## Reading a table of crystals of space group I4/mcm that contain fluorine: density and lattice parameter a

Consider the following 7 crystals of space group I4/mcm that contain fluorine. Their density and lattice parameter a were calculated using MACE 0.3.16 at the MACE-MPA-0 level, and the results are given in the table. We should add that the mean atomic mass comes from the formula of each crystal rather than from the calculations.

```
crystal  density (g/cm³)  a (Å)  mean atomic mass (u)
PdPbF4               6.5   6.01                    65
CsAgF3               5.3   6.44                    60
BaPdF4               4.8   6.30                    53
SrPdF4               4.7   5.92                    45
KNiF3                3.8   5.76                    31
CaFeF4               3.6   5.42                    29
KHF2                 2.2   5.76                    20
```

Of all the crystals listed, CsAgF3 has the largest lattice parameter a (6.44 Å) and CaFeF4 the smallest (5.42 Å). As a general tendency, where the mean atomic mass is higher, the lattice parameter a is larger too. This does not hold for every pair. Although the mean atomic mass of PdPbF4 (65 u) is higher than that of CsAgF3 (60 u), the lattice parameter a of PdPbF4 is smaller: 6.01 Å against 6.44 Å.